## Crystals of space group P3m1: calculated density and mean nearest-neighbour distance

The table below lists the density and mean nearest-neighbour distance of 16 crystals of space group P3m1, calculated with PBEsol in Quantum ESPRESSO 7.5. The column for mean atomic mass follows from each formula and is not an output of the calculations.

| crystal | density (g/cm³) | mean atomic mass (u) | mean nearest-neighbour distance (Å) |
|---|---|---|---|
| Ga3InN4 | 6.39 | 48 | 1.9629 |
| Ge2SnPb5C4 | 8.75 | 112 | 2.4000 |
| CdHg3TeS3 | 7.09 | 117 | 2.5734 |
| Ti3VAl2N2 | 4.60 | 35 | 2.2180 |
| Ir3Ru4 | 17.07 | 140 | 2.6343 |
| Hf2Si3C5 | 6.67 | 50 | 1.9529 |
| ZrTiTaN3 | 9.54 | 60 | 2.1698 |
| Cd4TeSe3 | 5.69 | 102 | 2.6577 |
| MoSi3C4 | 4.35 | 29 | 1.9001 |
| NiCuSe2 | 6.50 | 70 | 2.3182 |
| Hg3TeSe2 | 7.97 | 148 | 2.6803 |
| AlIn2AsN2 | 5.84 | 60 | 2.1240 |
| TaNb2Si3C6 | 5.98 | 44 | 1.9578 |
| Al4Ni3Cu2Pt | 7.41 | 61 | 2.3864 |
| In3As2P | 5.34 | 88 | 2.5892 |
| MgTiAlInN4 | 4.68 | 34 | 1.9999 |

As a general tendency, a larger mean nearest-neighbour distance goes with a higher mean atomic mass in this table. One exception: Ti3VAl2N2 has the larger mean nearest-neighbour distance (2.2180 Å against 1.9529 Å for Hf2Si3C5), yet its mean atomic mass (35 u) is lower than that of Hf2Si3C5 (50 u). The largest mean nearest-neighbour distance in the table belongs to Hg3TeSe2 (2.6803 Å), the smallest to MoSi3C4 (1.9001 Å).